Calculated band gap, ionisation energy and electron affinity of films with (0001) faces that contain germanium

In the table, 6 films with (0001) faces that contain germanium are listed together with their band gap, ionisation energy and electron affinity, obtained from PBEsol calculations performed in SIESTA.

| crystal | crystal structure | film | band gap (eV) | ionisation energy (eV) | electron affinity (eV) |
|---|---|---|---|---|---|
| Ge(0001) | P6_3/mmc | 6.7 Å, H-capped | 0.709 | 4.529 | 3.82 |
| Ge15Sb2N18(0001) | – | 8 Å, Sb at the surface | 0.724 | 5.016 | 4.29 |
| Ge15As2N18(0001) | – | 8 Å, As at the surface | 0.848 | 5.449 | 4.60 |
| Ge15P2N18(0001) | – | 8 Å, P at the surface | 0.910 | 5.638 | 4.73 |
| Ge3N4(0001) | P6_3/m | 4.6 Å | 0.474 | 5.986 | 5.51 |
| GeO2(0001) | P3_121 | 5.7 Å | 1.823 | 7.977 | 6.15 |

Of the crystals listed, GeO2(0001) has the largest electron affinity, 6.15 eV, and Ge(0001) has the smallest electron affinity, 3.82 eV. The ranking by electron affinity and the ranking by ionisation energy coincide for every crystal in the table.